The values of defect formation energy, maximum shift of a host atom and outward shift of the neighbours shown here for 9 nitrogen vacancies in crystals that contain nitrogen were obtained from calculations with PBE, run in VASP 6.6.1.

| crystal | crystal structure | defect | defect formation energy (eV) | max. shift of a host atom (Å) | mean outward shift of neighbours (Å) |
|---|---|---|---|---|---|
| TaW2N3 | P-6m2 | N vacancy (next to 6 W), cell of 23 atoms | -0.492 | 0.056 | -0.03 |
| Ge3Sn3N8 | R3 | N vacancy (next to 2 Ge and 1 Sn), cell of 27 atoms | 1.067 | 0.345 | -0.06 |
| GaIn5N6 | P3m1 | N vacancy (site 1 of 6), cell of 35 atoms | 1.570 | 0.183 | -0.04 |
| Si2GeSn3N8 | Pm | N vacancy (site 3 of 8), cell of 27 atoms | 1.887 | 0.136 | 0.11 |
| Si4GeSnN8 | Pm | N vacancy (site 2 of 8), cell of 27 atoms | 2.234 | 1.278 | -0.01 |
| Hf4CS2N | P-3m1 | N vacancy, cell of 31 atoms | 2.966 | 0.032 | 0.01 |
| AlGaPN | P3m1 | N vacancy (next to 1 Al and 3 Ga), cell of 35 atoms | 3.010 | 0.122 | 0.06 |
| YScAlN3 | P3m1 | N vacancy (next to 3 Al and 3 Y), cell of 23 atoms | 3.044 | 0.109 | 0.07 |
| ScN | I4/mmm | N vacancy, −3% biaxial strain in the (001) plane, cell of 31 atoms | 3.317 | 0.086 | 0.06 |

Among these crystals, the N vacancy in ScN has the highest defect formation energy, 3.317 eV, and the N vacancy in TaW2N3 has the lowest, -0.492 eV. On the whole, outward shift of the neighbours and defect formation energy rise together in this table: where the outward shift of the neighbours is larger, the defect formation energy is mostly higher too. The tendency does not hold for the N vacancy in Si2GeSn3N8 and the N vacancy in AlGaPN. Although the outward shift of the neighbours of the N vacancy in Si2GeSn3N8 is larger (0.11 Å compared with 0.06 Å), its defect formation energy of 1.887 eV is lower than the 3.010 eV of the N vacancy in AlGaPN. The defect energies are given for neutral defects, with atoms exchanged with the pure elements.